Comparing Poisson's ratio, Debye temperature and minimum optical phonon frequency across crystals of space group Amm2

I calculated the Poisson's ratio, Debye temperature and minimum optical phonon frequency of 18 crystals of space group Amm2 with PBEsol. The program used was the unnamed code. The results are collected in the table.

\begin{tabular}{lrrr}
\hline
crystal & Poisson's ratio & elastic Debye temperature (K) & min. optical phonon at Γ (cm⁻¹) \\
\hline
CoCu & 0.340 & 416.1 & 119.7 \\
La2AlSi & 0.327 & 231.3 & 89.1 \\
AlIn3BiAs3 & 0.317 & 208.5 & 10.9 \\
Ti2Pd3MoGe3 & 0.314 & 397.4 & 98.5 \\
Ti2Pd3WGe3 & 0.314 & 379.8 & 97.2 \\
ScVPb2O6 & 0.313 & 305.8 & 48.3 \\
TiAl4Mo & 0.308 & 479.1 & 176.8 \\
ScTaPb2O6 & 0.307 & 338.2 & 44.4 \\
ScNbPb2O6 & 0.304 & 346.5 & 45.1 \\
Nb3CN2 & 0.266 & 673.3 & 177.1 \\
HfTi3N2 & 0.266 & 560.1 & 65.2 \\
Ta2VCN2 & 0.264 & 581.2 & 176.0 \\
ZrNb3CN3 & 0.255 & 692.3 & 101.7 \\
Hf3Ta5N8 & 0.252 & 539.8 & 113.3 \\
TiTaNbN3 & 0.229 & 703.7 & 148.9 \\
Ta2NbN3 & 0.217 & 655.7 & 149.8 \\
Ta2VN3 & 0.210 & 683.2 & 147.9 \\
ZrHfTi2Si8 & 0.191 & 594.2 & 145.4 \\
\hline
\end{tabular}

The highest minimum optical phonon frequency in the table belongs to Nb3CN2 (177.1 cm⁻¹). The lowest minimum optical phonon frequency belongs to AlIn3BiAs3 (10.9 cm⁻¹). Most crystals with a higher minimum optical phonon frequency also show a higher Debye temperature. This does not have to hold for every pair. One exception can be seen when TiAl4Mo is compared with ZrNb3CN3. TiAl4Mo has the higher minimum optical phonon frequency, 176.8 cm⁻¹ against 101.7 cm⁻¹. But its Debye temperature is lower, 479.1 K against 692.3 K.